The band gaps below were calculated for 11 crystals of two elements with DD-RSH-CAM, using VASP 6.6.1. The geometries come from an earlier relaxation with r2SCAN+rVV10. The mean atomic mass is derived from the formula alone.

| crystal | structure | band gap (eV) | mean atomic mass (u) |
|---|---|---|---|
| BN | wurtzite | 7.58 | 12.4 |
| BN | P6_3/mmc | 6.80 | 12.4 |
| BN | R3m | 6.45 | 12.4 |
| BN | Fmm2 | 5.90 | 12.4 |
| CS2 | rutile | 5.17 | 25.4 |
| SnO | Pbcm | 2.44 | 67.4 |
| SnO | Pmn2_1 | 2.38 | 67.4 |
| HfS2 | CdI2 type | 1.85 | 80.9 |
| WSe2 | P6_3/mmc | 1.49 | 113.9 |
| Te2C | rutile | 1.47 | 89.1 |
| GeSe | Pnma | 1.31 | 75.8 |

Band gap ranges from 1.31 eV for GeSe to 7.58 eV for BN (wurtzite). A larger band gap tends to go with a lower mean atomic mass. WSe2 and GeSe break the pattern. The band gap of WSe2 is larger (1.49 eV against 1.31 eV), but its mean atomic mass is higher (113.9 u against 75.8 u). For the 4 crystals that contain boron, the mean band gap comes to 6.68 eV. The remaining crystals give 2.30 eV.